The density of states near the Fermi level and work function of 6 films that contain hafnium were determined by rVV10 calculations in VASP 6.6.1 and are presented below. The geometries used here were obtained from an earlier relaxation with PBE.

```
crystal       crystal structure    film  DOS within 0.2 eV of the Fermi level (states/eV per atom)  work function (eV)
Hf2NiRu(110)            Heusler   6.8 Å                                                      0.842                 4.4
Hf3NbN4(100)               C2/m  15.5 Å                                                      0.425                 4.3
HfN(10-10)            NiAs type  13.6 Å                                                      0.338                 4.1
HfSi2(100)                 Fddd   6.3 Å                                                      0.571                 4.0
ScHf3(10-10)           P6_3/mmc  11.1 Å                                                      1.175                 3.8
HfSi(100)                  Pnma   6.9 Å                                                      0.562                 3.3
```

Of all entries, ScHf3(10-10) shows the highest density of states near the Fermi level, 1.175 states/eV per atom, whereas the density of states near the Fermi level of HfN(10-10), 0.338 states/eV per atom, is the lowest. Within this table, no clear relation between the density of states near the Fermi level and the work function is apparent.